Distance to the site's neighbours and change in volume per atom of point defects in crystals that contain indium

Below are distance to the site's neighbours and change in volume per atom for 15 point defects in crystals that contain indium. These are calculated values, obtained with PET-MAD-S 1.6+D3(BJ) in UPET.

\begin{tabular}{lrrrr}
\hline
crystal & crystal structure & defect & mean distance to neighbours (Å) & change in volume (\%) \\
\hline
In4As3P & P-4m2 & Cd-doped, cell of 32 atoms & 2.576 & -0.32 \\
In6AsP5 & Cm & Si-doped, cell of 24 atoms & 2.529 & 0.65 \\
InP & zinc blende & Ga-doped, cell of 32 atoms & 2.386 & -1.46 \\
AlGa2InAs4 & R3m & Sb-doped, cell of 32 atoms & 2.589 & 1.53 \\
Ga3In3Sb4P2 & C222 & Sn-doped, cell of 24 atoms & 2.785 & 0.45 \\
Ga2In2AsPN2 & Pm & Si-doped, cell of 24 atoms & 2.339 & 5.15 \\
GaInP2 & R3m & Si-doped, cell of 28 atoms & 2.431 & 0.58 \\
AlIn2SbAs2 & P3m1 & 25\% Cd & 2.648 & -0.90 \\
AlInAs2 & R3m & Zn-doped, cell of 32 atoms & 2.472 & -0.46 \\
Ga2In2AsP3 & Pmm2 & 16.7\% Ge & 2.498 & 1.65 \\
InCuTe2 & I-42d & Cd-doped, cell of 32 atoms & 2.804 & 2.27 \\
CuInS2 & I-42d & Cl-doped, cell of 32 atoms & 2.752 & 1.36 \\
Sc3Zn2InO8 & Cm & Zr-doped, cell of 28 atoms & 2.017 & 1.24 \\
In6As5P & C222 & Te-doped, cell of 24 atoms & 2.869 & 2.36 \\
GaIn3Se4 & Pm & 16.7\% Sn & 2.669 & 0.39 \\
\hline
\end{tabular}

No clear link between the distance to the site's neighbours and the change in volume per atom is seen here. Si-doped Ga2In2AsPN2 has the largest change in volume per atom in the table, at 5.15 %. Ga-doped InP has the smallest, at -1.46 %.